We calculated the band gap and ionisation energy of 9 films that contain magnesium with HSE06@PBE, using GPAW 26.7.0. The results are collected in the table. We took the crystal structures from an earlier relaxation with PBE.

```
crystal          crystal structure    film  band gap (eV)  ionisation energy (eV)
KMgAs(100)                  P4/nmm   6.9 Å            1.1                    3.99
MgGeP2(110)                  I-42d   8.2 Å            1.8                    5.90
Mg2PBr(11-20)                  R3m   8.5 Å            1.9                    5.74
MgZnCdO3(11-20)               P3m1   9.4 Å            2.2                    6.40
MgPbSeS(11-20)                 R3m   8.1 Å            2.6                    5.70
MgZn3O4(11-20)                P3m1   4.9 Å            3.6                    7.34
MgTaNbO6(100)               P4_2nm   9.5 Å            4.8                    9.16
MgSiO3(100)                   C2/m  20.8 Å            5.0                    7.96
MgO(001)                 rock salt  17.0 Å            5.1                    6.53
```

On the whole, a higher ionisation energy goes together with a larger band gap in this table. One exception is MgGeP2(110). Its ionisation energy is higher than that of MgPbSeS(11-20) (5.90 eV against 5.70 eV), and still its band gap, at 1.8 eV, is smaller than that of MgPbSeS(11-20), at 2.6 eV. Averaged over the 5 crystals that contain oxygen, the ionisation energy is 7.48 eV. The remaining crystals give a mean of 5.33 eV. The ionisation energy ranges from 3.99 eV for KMgAs(100) to 9.16 eV for MgTaNbO6(100).